# Films with (110) faces that contain chlorine: calculated electron affinity, minimum direct gap and mean nearest-neighbour distance

This memo reports the electron affinity, minimum direct gap and mean nearest-neighbour distance of 20 films with (110) faces that contain chlorine. All values were calculated with PBEsol using GPAW.

\begin{tabular}{lrrrrr}
\hline
crystal & crystal structure & film & electron affinity (eV) & minimum direct gap (eV) & mean nearest-neighbour distance (Å) \\
\hline
AgCl(110) & rock salt & 9.6 Å & 4.68 & 0.86 & 2.66 \\
CuCl(110) & zinc blende & 7.5 Å & 3.88 & 1.41 & 2.24 \\
Cs2Ga2Br3Cl3(110) & Fmm2 & 7.5 Å & 3.11 & 2.56 & 2.56 \\
LiAgCl2(110) & P4/mmm & 10.7 Å & 3.75 & 2.65 & 2.58 \\
Cs2SnCl6(110) & Fm-3m & 3.7 Å & 3.87 & 3.14 & 2.67 \\
PbCl2(110) & fluorite & 9.8 Å & 3.35 & 3.56 & 2.77 \\
Cs5Cl3F2(110) & – & 14 Å, F at the surface & 0.68 & 3.71 & 3.23 \\
Na3Li3I2Cl4(110) & P2/m & 3.5 Å & 2.46 & 3.80 & 2.44 \\
Cs2HfCl6(110) & Fm-3m & 10.9 Å & 3.16 & 3.98 & 2.69 \\
CsKCl2(110) & – & 9 Å, Cs at the surface & 0.87 & 4.00 & 3.10 \\
Cs5Br2Cl3(110) & – & 14 Å, Br at the surface & 1.16 & 4.11 & 3.52 \\
NaCl(110) & rock salt & 5.9 Å & 1.95 & 4.12 & 2.75 \\
RbCl(110) & CsCl type & 8.2 Å & 1.23 & 4.23 & 3.34 \\
KCl(110) & CsCl type & 15.9 Å & 1.16 & 4.40 & 3.21 \\
RbKCl2(110) & – & 9 Å, Rb at the surface & 1.23 & 4.41 & 3.09 \\
CsCl(110) & CsCl type & 23.0 Å & 0.92 & 4.53 & 3.50 \\
CsRbCl2(110) & P4/mmm & 6.7 Å & 1.14 & 4.61 & 3.28 \\
Na2BrCl(110) & P4/mmm & 5.8 Å & 1.98 & 4.72 & 2.81 \\
Li3ICl2(110) & I4/mmm & 13.7 Å & 1.51 & 4.86 & 2.52 \\
NaLiCl2(110) & P4/mmm & 10.7 Å & 1.40 & 5.35 & 2.58 \\
\hline
\end{tabular}

At 3.52 Å, the mean nearest-neighbour distance of Cs5Br2Cl3(110) is the largest in this set. That of CuCl(110), at 2.24 Å, is the smallest. In general, crystals with a larger mean nearest-neighbour distance have a smaller electron affinity, although the relation is not strict. One exception is PbCl2(110), compared with Li3ICl2(110). Although the mean nearest-neighbour distance of PbCl2(110) is larger (2.77 Å against 2.52 Å), its electron affinity (3.35 eV) is larger than that of Li3ICl2(110) (1.51 eV). A second exception is given by AgCl(110) and Na3Li3I2Cl4(110). Of the two, the larger mean nearest-neighbour distance belongs to AgCl(110) (2.66 Å, against 2.44 Å for Na3Li3I2Cl4(110)), while its electron affinity of 4.68 eV is nonetheless larger than the 2.46 eV of Na3Li3I2Cl4(110).